Aluminium-doped crystals and their maximum gap near the Fermi level and substitution energy

Set out below are the maximum gap near the Fermi level and substitution energy of 17 aluminium-doped crystals. Every value was calculated with VASP 6.6.1, using r2SCAN.

| crystal | crystal structure | defect | max. gap near the Fermi level (eV) | substitution energy (eV) |
|---|---|---|---|---|
| Cd4Te3Se | Pm | Al-doped, cell of 32 atoms | 0.83 | 0.9 |
| Mg3Zn5O8 | Cm | Al-doped, cell of 32 atoms | 2.13 | -2.4 |
| SiGe3O8 | C2/m | Al-doped, cell of 48 atoms | 3.23 | 0.9 |
| HfSiC2 | P3m1 | Al-doped, cell of 72 atoms | 1.42 | 1.0 |
| SiGeO4 | Cmmm | Al-doped, cell of 48 atoms | 4.03 | 0.8 |
| Cd4Te3S | Pmm2 | Al-doped, cell of 32 atoms | 1.03 | 0.8 |
| SiGe | Cm | Al-doped, cell of 36 atoms | 0.60 | 0.5 |
| BeSnAsP | Cc | Al-doped, cell of 32 atoms | 0.99 | 0.5 |
| GeC | R3m | Al-doped, cell of 30 atoms | 2.21 | 0.0 |
| Mg2ZnO3 | P2/m | Al-doped, cell of 48 atoms | 3.30 | -1.2 |
| BeSnAs2 | I-42d | Al-doped, cell of 32 atoms | 0.99 | -0.3 |
| Ga2S3 | Cc | Al-doped, cell of 40 atoms | 2.37 | -1.1 |
| Ga2SeS2 | I4_1md | Al-doped, cell of 30 atoms | 2.94 | -1.0 |
| InCuTe2 | I-42d | Al-doped, cell of 32 atoms | 0.56 | -0.2 |
| Pt2Bi2O7 | Fd-3m | Al-doped, cell of 44 atoms | 1.00 | -6.0 |
| Rb4Ni3Pd3S8 | C2 | Al-doped, cell of 36 atoms | 0.80 | -0.3 |
| Zn2SiGeAs4 | I-4 | Al-doped, cell of 32 atoms | 1.00 | -0.2 |

Within this table, the maximum gap near the Fermi level and the substitution energy show no clear relation to one another. Averaged over the 5 crystals that contain oxygen, the substitution energy is -1.6 eV, compared with 0.0 eV for the others. Although the maximum gap near the Fermi level of Al-doped BeSnAsP, 0.99 eV, is close to that of Al-doped Pt2Bi2O7, 1.00 eV, their substitution energies differ markedly, at 0.5 eV and -6.0 eV.

The defect energies apply to neutral defects, atoms being exchanged with the pure elements.